# Densities of crystals that contain tellurium

For 11 crystals that contain tellurium I have computed the densities with PBE, using ABINIT 10.8.3. The results are collected in the table below. I have included the mean atomic mass for reference. It is taken from the formula, not computed.

```
crystal      structure  density (g/cm³)  mean atomic mass (u)
YbTe         rock salt            8.007                 150.3
Ba2HfTe4        I4/mmm            5.875                 137.7
MgHg2Te3          Imm2            6.200                 134.7
CdHgTeSe           R3m            6.472                 129.9
GeBi2Te2Se2      I-4m2            6.990                 129.1
AgTe3            Im-3m            7.020                 122.7
Zn2Cd3HgTe6       P3m1            5.811                 119.5
Cd2TeS             R3m            5.159                  96.1
Mg3CdTe4         P-43m            4.134                  87.0
BeTe          wurtzite            4.993                  68.3
Li2GeTeO6           R3            5.256                  31.0
```

By and large, density and mean atomic mass move in the same direction in this table. A counterexample: AgTe3 (density 7.020 g/cm³, mean atomic mass 122.7 u) and Ba2HfTe4 (density 5.875 g/cm³, mean atomic mass 137.7 u). The density of AgTe3 is higher, yet its mean atomic mass is lower.

The lower density of Ba2HfTe4 compared with AgTe3 comes entirely from the space its atoms occupy. Its volume per atom is 38.9 Å³, whereas that of AgTe3 is 29.0 Å³, and this outweighs the heavier atoms of Ba2HfTe4. Of the crystals in the table, YbTe has the highest density, 8.007 g/cm³, and Mg3CdTe4 the lowest, 4.134 g/cm³.